# Density of states near the Fermi level and work function of films with (111) faces

For 15 films with (111) faces, the density of states near the Fermi level and work function were calculated with r2SCAN in VASP and are given in the table. Structures relaxed beforehand with PBEsol were used.

```
crystal	crystal structure	film	DOS within 0.2 eV of the Fermi level (states/eV per atom)	work function (eV)
Ti2Pt3Ir3(111)	–	9 Å, Ir at the surface	0.8	5.28
HfTaIr6(111)	–	9 Å, Ta at the surface	1.0	5.10
Au(111)	bcc	17.8 Å	0.3	4.97
FePd3(111)	Cu3Au type	8.8 Å	0.6	4.94
ScTiIr6(111)	–	9 Å, Ti at the surface	1.1	4.89
Ta3Cu(111)	Cu3Au type	4.6 Å	1.3	4.58
IrSn2(111)	fluorite	14.7 Å	0.5	4.46
W(111)	Pm-3n	6.9 Å	0.9	4.42
TiAl3(111)	–	9 Å, Al at the surface	0.4	4.42
Al2Au3(111)	–	12 Å, Al at the surface	0.4	4.29
NbCd3(111)	–	12 Å, Cd at the surface	1.0	4.10
V2Cr7(111)	–	7 Å, V at the surface	1.0	3.82
Ta(111)	–	13 Å, Ta at the surface	1.2	3.75
Fe(111)	–	7 Å, Fe at the surface	0.7	3.65
LaCeAl6(111)	–	10 Å, La at the surface	0.9	3.15
```

Sorting by the density of states near the Fermi level does not bring the work function into any recognisable order. Ta3Cu(111) has the highest density of states near the Fermi level of the table, 1.3 states/eV per atom, and Au(111) the lowest, 0.3 states/eV per atom.